Minimum direct gap, electron affinity and ionisation energy calculated for sheets that contain tungsten

The following table contains calculated values of minimum direct gap, electron affinity and ionisation energy for 9 sheets that contain tungsten. The calculations were carried out in CP2K with PBE. The structures were not relaxed in these calculations. They had already been relaxed with PBE+D3(BJ).

```
crystal	form	minimum direct gap (eV)	electron affinity (eV)	ionisation energy (eV)
W2SeS3	single layer	1.86	3.616	5.474
WSeS	4 layers	1.74	3.561	4.403
WMo2S6	single layer	1.72	4.123	5.847
WO2	4 layers	1.60	5.346	6.444
WMoO4	2 layers	1.57	5.410	6.385
WMoSe4	3 layers	1.23	3.934	4.940
WMoTeSe3	2 layers	1.20	3.562	4.459
WMoTe4	single layer	1.17	3.584	4.755
WS3	3 layers	1.06	4.779	5.839
```

For WMoO4, the electron affinity is largest in the table, at 5.410 eV. For WSeS, it is smallest, at 3.561 eV. In general, the ionisation energy tends to be higher where the electron affinity is larger. This is a tendency, not a strict rule. Not all crystals follow the trend, as WMoO4 and WO2 show. The electron affinity is larger for WMoO4 (5.410 eV versus 5.346 eV), but the ionisation energy of WMoO4, 6.385 eV, is lower than that of WO2, 6.444 eV. The 4 crystals that contain selenium have a mean electron affinity of 3.668 eV. For the others, a mean of 4.648 eV is found.